## Films with (311) faces: work function and surface energy

Using PBEsol in the unnamed code, the work function and surface energy were calculated for 14 films with (311) faces, and the results are tabulated below.

```
crystal     crystal structure    film  work function (eV)  surface energy (J/m²)
InPt3(311)         Cu3Au type   7.2 Å               4.989                    1.9
Pd3Sn(311)         Cu3Au type   4.8 Å               4.726                    1.6
Mg2Ge(311)       antifluorite  13.4 Å               3.863                    1.2
Ni3Si(311)         Cu3Au type   6.3 Å               4.845                    2.6
Co3Rh(311)         Cu3Au type   6.5 Å               4.687                    2.8
FeNi3(311)         Cu3Au type   4.2 Å               4.812                    2.8
GaFe3(311)         Cu3Au type   5.4 Å               4.413                    2.5
Ni3Ge(311)         Cu3Au type   4.3 Å               4.829                    2.2
Ni(311)                   fcc   9.4 Å               4.815                    2.7
Cu2O(311)               Pn-3m   7.6 Å               5.382                    1.2
ThB6(311)               Pm-3m   4.9 Å               4.271                    2.5
MnNi3(311)         Cu3Au type   6.3 Å               4.556                    2.8
Mg2Si(311)       antifluorite   5.7 Å               4.319                    1.3
VIr3(311)          Cu3Au type   5.7 Å               4.836                    3.6
```

Values of work function range from 3.863 eV for Mg2Ge(311) to 5.382 eV for Cu2O(311). The work function does not follow the surface energy in any clear way here.